The following table reports calculated mean nearest-neighbour distance and density for 13 crystals of three elements. The calculations were made with PET-OMat-S, and UPET 0.3.1 was used throughout.

| crystal | mean nearest-neighbour distance (Å) | density (g/cm³) |
|---|---|---|
| VSiGe (Fdd2) | 2.519 | 6.078 |
| TiGeO4 (Imm2) | 1.816 | 3.107 |
| CePO4 (P6_222) | 1.704 | 3.994 |
| VMn2Si (Heusler) | 2.458 | 6.859 |
| BaAgAs (P6_3/mmc) | 2.970 | 6.210 |
| ZrSi2O6 (C2) | 1.668 | 2.740 |
| Ga3As2N (Cc) | 2.159 | 5.471 |
| VMnC2 (Amm2) | 1.838 | 6.682 |
| W2TeO9 (Cm) | 1.921 | 5.754 |
| LaInGe (P-6m2) | 2.926 | 6.762 |
| ZnCd3S4 (Cm) | 2.467 | 4.480 |
| CoCu3Au2 (P2/m) | 2.601 | 12.889 |
| NiAu5Sn6 (R-3) | 2.729 | 10.717 |

The density ranges from 2.740 g/cm³ for ZrSi2O6 to 12.889 g/cm³ for CoCu3Au2. The density generally increases with the mean nearest-neighbour distance. Where the mean nearest-neighbour distance is larger, the density is for the most part higher too. The tendency does not hold for ZnCd3S4 and VMnC2. With a mean nearest-neighbour distance of 2.467 Å, ZnCd3S4 lies above VMnC2 at 1.838 Å, yet the density of ZnCd3S4 is lower, with 4.480 g/cm³ against 6.682 g/cm³.